**Calculated density and mean nearest-neighbour distance of crystals that contain tungsten**

I calculated the density and mean nearest-neighbour distance of 9 crystals that contain tungsten with EAM, using LAMMPS, and collected the results in the table below. The mean atomic mass is not a result of the calculations. It follows directly from each formula.

<table>
<tr><th>crystal</th><th>structure</th><th>density (g/cm³)</th><th>mean atomic mass (u)</th><th>mean nearest-neighbour distance (Å)</th></tr>
<tr><td>TaW2</td><td>Fmmm</td><td>18.464</td><td>183</td><td>2.746</td></tr>
<tr><td>W5Mo</td><td>Cmmm</td><td>17.701</td><td>169</td><td>2.739</td></tr>
<tr><td>Ta2W</td><td>P4/mmm</td><td>17.607</td><td>182</td><td>2.809</td></tr>
<tr><td>TiW6</td><td>Fmmm</td><td>16.969</td><td>164</td><td>2.732</td></tr>
<tr><td>Ta2WMo</td><td>Immm</td><td>15.911</td><td>160</td><td>2.788</td></tr>
<tr><td>WMo2</td><td>C2/m</td><td>13.167</td><td>125</td><td>2.730</td></tr>
<tr><td>CoWMo2</td><td>C2/m</td><td>11.967</td><td>109</td><td>2.625</td></tr>
<tr><td>Co3Ni3WMo</td><td>P-6m2</td><td>10.948</td><td>79</td><td>2.543</td></tr>
<tr><td>Co3Ni3WMo</td><td>P3m1</td><td>10.829</td><td>79</td><td>2.473</td></tr>
</table>

Most crystals with a higher mean atomic mass also come out with a larger mean nearest-neighbour distance. Against this tendency, the mean nearest-neighbour distance of W5Mo (2.739 Å) is smaller than that of Ta2WMo (2.788 Å), although W5Mo has a higher mean atomic mass (169 u against 160 u). Of all the crystals here, Ta2W has the largest mean nearest-neighbour distance (2.809 Å) and Co3Ni3WMo (P3m1) the smallest mean nearest-neighbour distance (2.473 Å).